# Point defects in crystals that contain gallium: gap between filled and empty levels and maximum atomic spin moment

Using VASP 6.6.1 at the r2SCAN level, we obtained the gap between filled and empty levels and maximum atomic spin moment of 14 point defects in crystals that contain gallium, as listed below.

| crystal | crystal structure | defect | gap between filled and empty levels (eV) | max. spin moment of an atom (μB) |
|---|---|---|---|---|
| Al3Ga3SbAs5 | Cm | Sb-on-Al antisite (site 2 of 3), cell of 24 atoms | 0.13 | 0.000 |
| Li3AlGa2O6 | C2/m | Li vacancy (site 2 of 2), cell of 35 atoms | 0.00 | 0.112 |
| MgAl2Ga2CdO8 | Imm2 | Mg-on-Al antisite, cell of 28 atoms | 0.00 | 0.144 |
| GaAgO2 | R-3m | Pb-doped, cell of 28 atoms | 0.00 | 0.183 |
| Al3GaSb2As2 | Pm | Sb vacancy (site 1 of 2), cell of 31 atoms | 0.14 | 0.207 |
| Ga4Se3S | – | Se-on-Ga antisite (site 4 of 4), sheet, cell of 32 atoms | 0.28 | 0.209 |
| Sr2GaSbO6 | P4/mbm | Sr vacancy, cell of 39 atoms | 0.00 | 0.257 |
| AlGaBAs3 | P3m1 | Ga vacancy, cell of 23 atoms | 0.00 | 0.317 |
| Al3GaO6 | R3 | 16.7% Sn | 0.00 | 0.334 |
| Sr6GaN5 | P6_3/mcm | C-doped, cell of 24 atoms | 0.61 | 0.355 |
| Al2GaInN4 | I-4 | Ga vacancy, cell of 39 atoms | 0.41 | 0.461 |
| ScAl2Ga3N6 | Cm | Ga vacancy (site 3 of 3), cell of 35 atoms | 0.73 | 0.563 |
| GaInAg2Te4 | I-4 | Ti-doped, cell of 40 atoms | 0.47 | 0.889 |
| GaInP2 | Cm | Fe-doped, cell of 32 atoms | 0.48 | 3.575 |

There is a clear tendency for the maximum atomic spin moment to be larger in crystals whose gap between filled and empty levels is larger. For the Sb vacancy in Al3GaSb2As2 and Al3GaO6 with 16.7% Sn, the trend does not hold: the gap between filled and empty levels is 0.14 eV for the Sb vacancy in Al3GaSb2As2 and 0.00 eV for Al3GaO6 with 16.7% Sn, whereas the maximum atomic spin moment is 0.207 μB and 0.334 μB, respectively, so the maximum atomic spin moment of the Sb vacancy in Al3GaSb2As2 is smaller. Likewise, the Sb-on-Al antisite in Al3Ga3SbAs5 shows a larger gap between filled and empty levels than the Sr vacancy in Sr2GaSbO6 (0.13 eV and 0.00 eV, respectively) but a maximum atomic spin moment that is smaller (0.000 μB against 0.257 μB). Of the crystals in the table, 3 contain indium. Their mean maximum atomic spin moment is 1.642 μB, whereas that of the others is 0.244 μB. At 3.575 μB, the maximum atomic spin moment of Fe-doped GaInP2 is the largest in the table. That of the Sb-on-Al antisite in Al3Ga3SbAs5, 0.000 μB, is the smallest.